The table lists 16 crystals that contain magnesium with their formation energy, elastic constant C44 and elastic constant C13. All values were calculated with MACE-MPA-0 in MACE 0.3.16.

| crystal | structure | formation energy (eV/atom) | C44 (GPa) | C13 (GPa) |
|---|---|---|---|---|
| RbMg2AsSe | I-4m2 | −0.7751 | 1.3 | 18 |
| Mg2BeSeS2 | P3m1 | −1.0946 | 9.4 | 37 |
| Mg4CdTe5 | R3m | −0.8176 | 10.0 | 23 |
| MgHgTe2 | P3m1 | −0.5407 | 11.1 | 20 |
| Mg2Mn3AlSe8 | R-3m | −0.7330 | 14.8 | 39 |
| Mg2TiGeS6 | R3 | −0.9260 | 18.3 | 34 |
| MgCdSe2 | I-42d | −0.9444 | 22.5 | 36 |
| Mg2ScCuS4 | I-42m | −1.2626 | 24.4 | 54 |
| MgPbTeSe | R3m | −0.7365 | 26.6 | 30 |
| MgZr2P3Cl | P4/mmm | −1.0332 | 35.4 | 21 |
| SrMgCuP2 | P3m1 | −0.6883 | 36.5 | 31 |
| Mg2GaIn3O8 | R-3m | −2.0689 | 53.1 | 81 |
| Mg4SiSn3N8 | P3m1 | −0.4695 | 59.1 | 81 |
| LaMg2SbO6 | R-3 | −2.5699 | 67.8 | 70 |
| MgZn3O4 | P4/mmm | −1.7840 | 95.0 | 139 |
| MgAs2O6 | P4_2/mnm | −1.6541 | 113.1 | 119 |

Crystals with a higher elastic constant C44 mostly have a higher elastic constant C13 as well. MgZr2P3Cl and Mg2BeSeS2 go against this. MgZr2P3Cl has a higher elastic constant C44 (35.4 GPa against 9.4 GPa), yet its elastic constant C13 is lower (21 GPa against 37 GPa). MgPbTeSe and Mg2Mn3AlSe8 form one more exception. The elastic constant C44 is higher for MgPbTeSe (26.6 GPa) than for Mg2Mn3AlSe8 (14.8 GPa). The elastic constant C13, however, is lower for MgPbTeSe. It is 30 GPa, compared with 39 GPa for Mg2Mn3AlSe8. Of all crystals in the table, MgZn3O4 has the highest elastic constant C13 and RbMg2AsSe the lowest.